I computed density, mean nearest-neighbour distance, Drude plasma energy and product of resistivity and mean free path for 16 crystals of three elements with PBEsol, using the unnamed plane-wave code. The results are in the table.

```
crystal  structure  density (g/cm³)  mean nearest-neighbour distance (Å)  Drude plasma energy (eV)  resistivity × mean free path (×10⁻¹⁶ Ω m²)
VMoN        I4_1md            8.138                                 2.01                       3.5                                       14.57
Ti2TaC3      P-3m1            8.426                                 2.17                       5.2                                       12.08
WMoC2         Imm2           12.338                                 2.18                       3.8                                       19.66
HfTiB2      P4/mmm            8.174                                 2.32                       6.9                                        6.62
NiRuSi2       P4mm            7.369                                 2.33                       3.2                                       18.33
CoNiSi2     P4/mmm            6.775                                 2.39                       5.4                                        8.90
AlGaCo2    Heusler            7.861                                 2.45                       4.2                                       15.21
V3MoSi2       Fmm2            6.356                                 2.46                       3.6                                        9.96
AlCuRu        I4mm            8.264                                 2.53                       4.8                                        7.59
AlCu2Ag       P4mm            8.075                                 2.54                       8.2                                        8.30
Ca3SnN       Pm-3m            3.700                                 2.62                       3.0                                       18.57
TiAl2Mo     I4/mmm            5.407                                 2.72                       5.0                                       10.40
Ti2InCu     I4/mmm            7.095                                 2.79                       5.3                                        6.75
Sr3MgO       Pm-3m            3.503                                 2.84                       2.9                                       23.66
InAg2Au      P-6m2           12.048                                 2.87                       7.1                                       11.28
Ag2AuSb       P3m1           11.571                                 2.88                       8.2                                        9.42
```

The product of resistivity and mean free path is largest for Sr3MgO, with 23.66 ×10⁻¹⁶ Ω m², and smallest for HfTiB2, with 6.62 ×10⁻¹⁶ Ω m². Where the Drude plasma energy is higher, the product of resistivity and mean free path is mostly smaller. Compare InAg2Au and AlCuRu. The Drude plasma energy of InAg2Au is higher (7.1 eV against 4.8 eV), but its product of resistivity and mean free path, 11.28 ×10⁻¹⁶ Ω m², is larger than that of AlCuRu, 7.59 ×10⁻¹⁶ Ω m². The 3 crystals that contain copper have a mean product of resistivity and mean free path of 7.55 ×10⁻¹⁶ Ω m². The others average 13.74 ×10⁻¹⁶ Ω m².